Below are the net spin moments per atom of 12 crystals that contain oxygen. They were calculated with r2SCAN. The program was VASP. The crystal structures had been relaxed beforehand with a different method, PBE+U. The column for mean atomic mass needs no calculation. It is taken from the chemical formula.

<table>
<tr><th>crystal</th><th>structure</th><th>mean atomic mass (u)</th><th>net moment per atom (μB)</th></tr>
<tr><td>RbMn2Tl7O6</td><td>C2/m</td><td>107.62</td><td>0.000</td></tr>
<tr><td>Ta2MnCdO7</td><td>Ima2</td><td>58.29</td><td>0.000</td></tr>
<tr><td>BaVBO4</td><td>Pnma</td><td>37.58</td><td>0.000</td></tr>
<tr><td>MnFe2Cu3O6</td><td>P-1</td><td>37.77</td><td>0.000</td></tr>
<tr><td>Sr5Ni2BiO10</td><td>I4/mmm</td><td>51.36</td><td>0.058</td></tr>
<tr><td>Ca2AlNiO5</td><td>Ima2</td><td>27.31</td><td>0.111</td></tr>
<tr><td>Zn3NiGe2O8</td><td>Pmc2_1</td><td>37.72</td><td>0.143</td></tr>
<tr><td>CrCo3Ag3O8</td><td>R-3m</td><td>45.36</td><td>0.175</td></tr>
<tr><td>Cd4NiO5</td><td>R-3m</td><td>58.83</td><td>0.199</td></tr>
<tr><td>CaNb2Ni2O7</td><td>I4/mmm</td><td>37.94</td><td>0.211</td></tr>
<tr><td>Sr2VRuO6</td><td>P-1</td><td>42.32</td><td>0.219</td></tr>
<tr><td>NaTi2Ni6O13</td><td>R-3</td><td>30.86</td><td>0.318</td></tr>
</table>

Knowing the mean atomic mass of a crystal here says little about its net spin moment per atom. Consider the 3 crystals that contain manganese. Their net spin moment per atom has a mean of 0.000 μB. The other crystals have a mean net spin moment per atom of 0.159 μB.

A calculated result does not prove that a crystal can be made. Some of these crystals exist only on paper.